Volume per atom and density of states near the Fermi level of crystals that contain silicon: calculated values

I calculated the volume per atom and density of states near the Fermi level of 17 crystals that contain silicon with PBEsol, using GPAW 26.7.0, and the values are collected below.

```json
[
  {"crystal": "LiSi2 (CdI2 type)", "volume per atom (Å³)": 17.988, "DOS within 0.2 eV of the Fermi level (states/eV per atom)": 0.4},
  {"crystal": "MnAg2Si (Heusler)", "volume per atom (Å³)": 15.470, "DOS within 0.2 eV of the Fermi level (states/eV per atom)": 0.3},
  {"crystal": "Ti3PtSi4 (Pm)", "volume per atom (Å³)": 14.533, "DOS within 0.2 eV of the Fermi level (states/eV per atom)": 0.6},
  {"crystal": "CaIrSi3 (I4mm)", "volume per atom (Å³)": 17.184, "DOS within 0.2 eV of the Fermi level (states/eV per atom)": 0.4},
  {"crystal": "NiSi2 (fluorite)", "volume per atom (Å³)": 13.147, "DOS within 0.2 eV of the Fermi level (states/eV per atom)": 0.3},
  {"crystal": "MoSiGe (P4/mmm)", "volume per atom (Å³)": 14.067, "DOS within 0.2 eV of the Fermi level (states/eV per atom)": 0.1},
  {"crystal": "PtSi (I-4m2)", "volume per atom (Å³)": 15.392, "DOS within 0.2 eV of the Fermi level (states/eV per atom)": 0.5},
  {"crystal": "Si7C (P-4m2)", "volume per atom (Å³)": 17.311, "DOS within 0.2 eV of the Fermi level (states/eV per atom)": 0.1},
  {"crystal": "Si3Pb (P-3m1)", "volume per atom (Å³)": 24.204, "DOS within 0.2 eV of the Fermi level (states/eV per atom)": 0.2},
  {"crystal": "HfNb2Si6 (C222)", "volume per atom (Å³)": 14.855, "DOS within 0.2 eV of the Fermi level (states/eV per atom)": 0.2},
  {"crystal": "PtIrSiGe (Pm)", "volume per atom (Å³)": 15.128, "DOS within 0.2 eV of the Fermi level (states/eV per atom)": 0.2},
  {"crystal": "ZrPd3Si3Ge (Pm)", "volume per atom (Å³)": 15.450, "DOS within 0.2 eV of the Fermi level (states/eV per atom)": 0.4},
  {"crystal": "NbWSi2Ge2 (Cm)", "volume per atom (Å³)": 14.663, "DOS within 0.2 eV of the Fermi level (states/eV per atom)": 0.3},
  {"crystal": "CdSiTeC (P3m1)", "volume per atom (Å³)": 21.604, "DOS within 0.2 eV of the Fermi level (states/eV per atom)": 0.3},
  {"crystal": "Y3Si2Br (P-3m1)", "volume per atom (Å³)": 24.720, "DOS within 0.2 eV of the Fermi level (states/eV per atom)": 0.3},
  {"crystal": "CdSiAs2 (R3m)", "volume per atom (Å³)": 24.472, "DOS within 0.2 eV of the Fermi level (states/eV per atom)": 0.3},
  {"crystal": "SiC (Ama2)", "volume per atom (Å³)": 11.111, "DOS within 0.2 eV of the Fermi level (states/eV per atom)": 0.2}
]
```

Knowing the density of states near the Fermi level of a crystal here says little about its volume per atom. At the top of the range in volume per atom is Y3Si2Br with 24.720 Å³, at the bottom SiC with 11.111 Å³. I cannot tell from calculations of this kind whether all of these crystals can be made, and some exist only on paper.